Here we consider 8 crystals that contain germanium and report their effective electron mass and effective hole mass, which were calculated at the PBE level with Quantum ESPRESSO. Before these calculations, the crystal structures had been relaxed with PBEsol. The column for mean atomic mass is derived from the chemical formula rather than from the calculations.

```json
[
  {"crystal": "GeSn3O8", "structure": "C2/m", "mean atomic mass (u)": 46.40, "electron mass (mₑ)": 0.19, "hole mass (mₑ)": 1.5},
  {"crystal": "Ge3SnO8", "structure": "Immm", "mean atomic mass (u)": 38.72, "electron mass (mₑ)": 0.21, "hole mass (mₑ)": 1.4},
  {"crystal": "ZrGeO4", "structure": "P-42_1m", "mean atomic mass (u)": 37.98, "electron mass (mₑ)": 0.77, "hole mass (mₑ)": 2.0},
  {"crystal": "ZrGeO4", "structure": "Cmmm", "mean atomic mass (u)": 37.98, "electron mass (mₑ)": 0.38, "hole mass (mₑ)": 1.7},
  {"crystal": "HfSi2GeO8", "structure": "Cmm2", "mean atomic mass (u)": 36.27, "electron mass (mₑ)": 0.44, "hole mass (mₑ)": 1.7},
  {"crystal": "Ti2GeSnO8", "structure": "P-1", "mean atomic mass (u)": 34.59, "electron mass (mₑ)": 1.08, "hole mass (mₑ)": 1.9},
  {"crystal": "CdGeH2O4", "structure": "Pm", "mean atomic mass (u)": 31.38, "electron mass (mₑ)": 0.26, "hole mass (mₑ)": 1.5},
  {"crystal": "SiGeO4", "structure": "I4_1md", "mean atomic mass (u)": 27.45, "electron mass (mₑ)": 0.35, "hole mass (mₑ)": 1.3}
]
```

On the whole, the effective hole mass is larger where the effective electron mass is larger, although the trend is not strict. Not every pair follows this pattern. Although SiGeO4 has a larger effective electron mass than GeSn3O8, 0.35 mₑ versus 0.19 mₑ, its effective hole mass of 1.3 mₑ is smaller than that of GeSn3O8, which is 1.5 mₑ. In terms of effective electron mass, the table spans from GeSn3O8, at 0.19 mₑ, up to Ti2GeSnO8, at 1.08 mₑ.